### Results for crystals of three elements: density and mean nearest-neighbour distance

Here are 15 crystals of three elements with their density and mean nearest-neighbour distance, calculated with PET-OMat-S using UPET. As for the mean atomic mass, that is taken from the formula rather than calculated.

```
crystal,structure,density (g/cm³),mean nearest-neighbour distance (Å),mean atomic mass (u)
ZrHfMo4,F-43m,9.924,2.8380,109
Fe3CoPd2,P3m1,9.345,2.5476,73
NiPtSi2,P2_1/m,9.337,2.3521,77
MnNi2Pd,Pmmm,9.194,2.5588,70
CuAu3I4,R-3m,9.153,2.9405,145
HfNbO4,P4/mmm,8.601,2.1897,56
Tl4Se3S,Fmm2,7.575,2.8729,136
Ti2AlCo,P4/mmm,5.116,2.6400,45
TiVSi2,Cmmm,4.647,2.5287,39
SiGeSn,P3m1,4.568,2.5426,73
Al5In3As8,Cm,4.371,2.5121,67
FeAl2O4,spinel,4.128,1.9497,25
Ca3SbN,Pm-3m,3.677,2.6376,51
K3GaF6,Fm-3m,2.866,2.2296,30
Mg2SeS,F-43m,2.652,2.5074,40
```

- Where the mean atomic mass is higher, the mean nearest-neighbour distance tends to be larger too.
- NiPtSi2 doesn't follow this. Its mean atomic mass is higher than that of Ti2AlCo (77 u against 45 u), yet its mean nearest-neighbour distance, 2.3521 Å, is smaller than the 2.6400 Å of Ti2AlCo.
- In terms of mean nearest-neighbour distance, the range runs from 1.9497 Å for FeAl2O4 up to 2.9405 Å for CuAu3I4.